Listed: 11 point defects in crystals that contain oxygen, with their maximum atomic spin moment, distance to the site's neighbours and change in volume per atom from PBE calculations in VASP 6.6.1.

```
crystal     crystal structure                                            defect  max. spin moment of an atom (μB)  mean distance to neighbours (Å)  change in volume (%)
Zn3BeO4                    Cm                                          8.33% Cu                              0.55                            1.989                 -0.39
AlGaO3                    R32                        Zn-doped, cell of 40 atoms                              0.10                            2.092                  0.51
Ba2I2O                   Ibam                                          12.5% Te                              0.35                            3.849                 -0.17
GaInO3                     Cm                                           16.7% N                              0.42                            2.141                  2.45
WO3                 ReO3 type                                           8.33% N                              0.39                            1.932                  1.11
Al2O3                     R3m   4.76% N, −2% biaxial strain in the (0001) plane                              0.51                            2.075                  1.28
Ba3Ta2CdO9              P-3m1                        Mo-doped, cell of 30 atoms                              0.73                            2.003                 -0.64
BaZrO3                   Cmmm  8.33% N, +0.8% biaxial strain in the (110) plane                              0.47                            2.163                  0.20
MgZn7O8                    Pm                                          14.3% Cu                              0.58                            2.002                 -0.43
Ta3NbO10                   Pm                                              5% N                              0.47                            1.950                  0.40
ZrHfSi2O8               I-4m2                        Bi-doped, cell of 36 atoms                              0.31                            2.090                  4.09
```

In most cases, the crystal with the larger change in volume per atom has the smaller maximum atomic spin moment. An exception: the change in volume per atom of Al2O3 with 4.76% N is larger than that of Ba2I2O with 12.5% Te (1.28 % against -0.17 %), but its maximum atomic spin moment is larger (0.51 μB against 0.35 μB). GaInO3 with 16.7% N and Zn-doped AlGaO3 also depart from the tendency: the change in volume per atom of GaInO3 with 16.7% N, 2.45 %, is larger than that of Zn-doped AlGaO3, 0.51 %, but the maximum atomic spin moment of GaInO3 with 16.7% N, 0.42 μB, is larger than that of Zn-doped AlGaO3, 0.10 μB. The maximum atomic spin moment is largest for Mo-doped Ba3Ta2CdO9 (0.73 μB) and smallest for Zn-doped AlGaO3 (0.10 μB).